### Table of band gaps for crystals that contain tellurium

This section reports band gaps of 9 crystals that contain tellurium, computed with MS2 in GPAW 26.7.0. Geometry relaxation had been carried out with PBEsol and was not repeated here. The mean atomic mass is not a calculated quantity. It follows directly from the chemical formula. Not all of these crystals are known to be obtainable, and calculations of this kind cannot settle this. Some exist only on paper.

```
crystal             mean atomic mass (u)  band gap (eV)
Zr2InBiTe2 (P-4m2)                   127            0.0
GaIn2TlTe4 (I222)                    127            0.0
Ge2SnTe3 (Immm)                      108            0.0
Cd2TeSe (P3m1)                       108            0.5
Zn3BeTeS3 (R3m)                       54            0.7
NaBiTeSe (P3m1)                      110            0.8
Sr2NiTeO6 (I4/m)                      46            1.4
Li2AlGaTe4 (I-4)                      78            2.0
KNaLi2Te2 (Pmma)                      55            2.6
```

There is a tendency for the band gap to be smaller in crystals whose mean atomic mass is higher, with some exceptions. A counterexample is Li2AlGaTe4 against Zn3BeTeS3: its mean atomic mass is higher (78 u against 54 u), but its band gap of 2.0 eV is larger than the 0.7 eV of Zn3BeTeS3.